# Calculated mean nearest-neighbour distance and surface energy across films with (100) faces that contain germanium

For 10 films with (100) faces that contain germanium, the table gives the mean nearest-neighbour distance and surface energy that UPET 0.3.1 yields at the PET-OMat-S level.

| crystal | crystal structure | film | mean nearest-neighbour distance (Å) | surface energy (J/m²) |
|---|---|---|---|---|
| NaAlGe(100) | P4/nmm | 8.4 Å | 2.75 | 0.55 |
| HfTiCu2Ge2(100) | I4mm | 5.5 Å | 2.56 | 1.85 |
| ZrTiSi3Ge(100) | C2 | 6.6 Å | 2.55 | 1.50 |
| PdRuGe2(100) | P2_1 | 9.8 Å | 2.53 | 0.88 |
| Ru2SiGe(100) | P2_1 | 14.4 Å | 2.45 | 1.78 |
| LaCoCuGe2(100) | I-4m2 | 4.1 Å | 2.39 | 1.06 |
| CoPtSiGe(100) | P2_1 | 14.3 Å | 2.37 | 0.65 |
| NiPtSiGe(100) | P2_1 | 10.8 Å | 2.36 | 1.45 |
| Co2SiGe(100) | P2_1 | 13.5 Å | 2.33 | 1.39 |
| GeO2(100) | rutile | 11.1 Å | 1.88 | 0.84 |

NaAlGe(100) shows the largest mean nearest-neighbour distance in the table (2.75 Å), while GeO2(100) shows the smallest (1.88 Å). Sorting by the surface energy leaves the mean nearest-neighbour distance without any clear pattern.